### The defect formation energy and maximum gap near the Fermi level of point defects in crystals that contain gallium

For 15 point defects in crystals that contain gallium we list here the defect formation energy and maximum gap near the Fermi level, which were obtained from calculations with PBE, carried out in VASP 6.6.1.

```
crystal	crystal structure	defect	defect formation energy (eV)	max. gap near the Fermi level (eV)
GaGeTe	–	Ge-on-Te antisite, sheet, cell of 24 atoms	1.724	0.3
GaBO3	R-3c	Li interstitial, cell of 41 atoms	1.708	3.6
Al2Ga5As6P	R3m	As vacancy (site 1 of 6), cell of 41 atoms	3.082	0.2
AlGaIn2Sb4	Pmm2	Sb vacancy (next to 2 Al and 2 In), cell of 31 atoms	2.583	0.2
Ga2O3	C2/m	O vacancy (site 2 of 3), cell of 29 atoms	1.359	1.8
MnGa2O4	spinel	Ga vacancy, cell of 27 atoms	4.282	1.1
Sc2GaInO6	R3	O vacancy (site 2 of 2), cell of 39 atoms	4.267	2.1
AlGa4P5	Imm2	Al-on-P antisite (next to 4 Ga), cell of 30 atoms	3.023	0.9
GaAlN2	P3m1	Cu interstitial, +2% biaxial strain in the (0001) plane, cell of 33 atoms	5.705	2.1
LiMg6GaO8	P4/mmm	O vacancy (next to 6 Mg), cell of 31 atoms	6.729	0.9
Ga2TeSe	–	Se-on-Ga antisite (next to 1 Ga and 3 Se), sheet, cell of 36 atoms	2.179	1.0
Al5GaIn2N8	P3m1	N vacancy (site 7 of 8), cell of 47 atoms	5.225	1.0
Al2GaAs2P	Pm	H interstitial, cell of 25 atoms	1.675	0.9
GaAlAs2	Cm	Al vacancy (site 2 of 3), cell of 23 atoms	3.571	0.5
Al2GaInN4	Cm	N vacancy (site 8 of 8), cell of 31 atoms	2.859	2.0
```

With respect to defect formation energy, the Ge-on-Te antisite in GaGeTe and the Li interstitial in GaBO3 are almost alike, at 1.724 eV and 1.708 eV, yet the maximum gap near the Fermi level is 0.3 eV for the one and 3.6 eV for the other. As far as this set of crystals is concerned, the defect formation energy gives no clear indication of the maximum gap near the Fermi level. A mean maximum gap near the Fermi level of 1.9 eV is found for the 5 crystals that contain oxygen, and of 0.9 eV for the rest. Only neutral defects are treated, and each energy is for atoms exchanged with the pure elements.